# Crystals that contain indium: minimum direct gaps

Below are calculated values of minimum direct gaps for 9 crystals that contain indium. The calculations used PBE0@PBE in GPAW. Before these calculations, each structure had been relaxed with PBEsol. Unlike the other columns, the mean atomic mass follows directly from the formula.

```json
[
  {"crystal": "Zn2In2O5", "structure": "P6_3/mmc", "mean atomic mass (u)": 49, "minimum direct gap (eV)": 3.246},
  {"crystal": "Al2Ga5InN8", "structure": "I-4m2", "mean atomic mass (u)": 39, "minimum direct gap (eV)": 3.618},
  {"crystal": "InTlS2", "structure": "P6_3/mmc", "mean atomic mass (u)": 96, "minimum direct gap (eV)": 2.567},
  {"crystal": "Al2GaInN4", "structure": "I-4", "mean atomic mass (u)": 37, "minimum direct gap (eV)": 3.920},
  {"crystal": "GaIn2BN4", "structure": "Pm", "mean atomic mass (u)": 46, "minimum direct gap (eV)": 2.384},
  {"crystal": "AgInTe2", "structure": "I-42d", "mean atomic mass (u)": 119, "minimum direct gap (eV)": 1.516},
  {"crystal": "In2Ge2O7", "structure": "C2/m", "mean atomic mass (u)": 44, "minimum direct gap (eV)": 4.448},
  {"crystal": "YInN2", "structure": "P-4m2", "mean atomic mass (u)": 58, "minimum direct gap (eV)": 3.086},
  {"crystal": "AlGa3In2P6", "structure": "P3m1", "mean atomic mass (u)": 54, "minimum direct gap (eV)": 2.300}
]
```

Crystals with a larger minimum direct gap mostly have a lower mean atomic mass. The tendency has exceptions. Compare InTlS2 with AlGa3In2P6. The minimum direct gap of InTlS2 is larger, at 2.567 eV versus 2.300 eV. Its mean atomic mass, at 96 u versus 54 u, is higher all the same.

YInN2 and GaIn2BN4 form a further exception. YInN2 has the larger minimum direct gap, 3.086 eV against 2.384 eV, yet its mean atomic mass is higher, 58 u against 46 u. Of all entries, In2Ge2O7 shows the largest minimum direct gap (4.448 eV). The smallest minimum direct gap belongs to AgInTe2 (1.516 eV).